### Summary of energy above the bulk, layer spacing, density of states near the Fermi level and work function for sheets that contain tellurium

This memo reports the energy above the bulk, layer spacing, density of states near the Fermi level and work function of 6 sheets that contain tellurium. All values were calculated with r2SCAN+D3(BJ) using the unnamed plane-wave code.

| crystal | form | energy above the bulk (J/m²) | layer spacing (Å) | DOS within 0.2 eV of the Fermi level (states/eV per atom) | work function (eV) |
|---|---|---|---|---|---|
| CuTe | 4 layers | 0.4 | 7.03 | 0.36 | 4.66 |
| ZrHfTe2Se2 | 2 layers | 0.4 | 6.59 | 0.09 | 5.05 |
| Zr2TiTe6 | 2 layers | 0.4 | 6.73 | 0.28 | 4.99 |
| Zr2Te3Se | 2 layers | 0.4 | 6.70 | 0.14 | 5.06 |
| Hf2Te3S | 3 layers | 0.3 | 6.99 | 0.13 | 4.84 |
| Ta5Te2 | 2 layers | 0.7 | 12.45 | 0.59 | 3.81 |

The highest density of states near the Fermi level in the table belongs to Ta5Te2 (0.59 states/eV per atom). The lowest belongs to ZrHfTe2Se2 (0.09 states/eV per atom). The data indicate that density of states near the Fermi level and layer spacing tend to increase together. A higher density of states near the Fermi level is mostly accompanied by a larger layer spacing. One exception is Zr2TiTe6, compared with Hf2Te3S. Although the density of states near the Fermi level of Zr2TiTe6 is higher (0.28 states/eV per atom against 0.13 states/eV per atom), its layer spacing (6.73 Å) is smaller than that of Hf2Te3S (6.99 Å). For the 3 crystals in the table that contain zirconium, the mean density of states near the Fermi level amounts to 0.17 states/eV per atom. The remaining crystals average 0.36 states/eV per atom.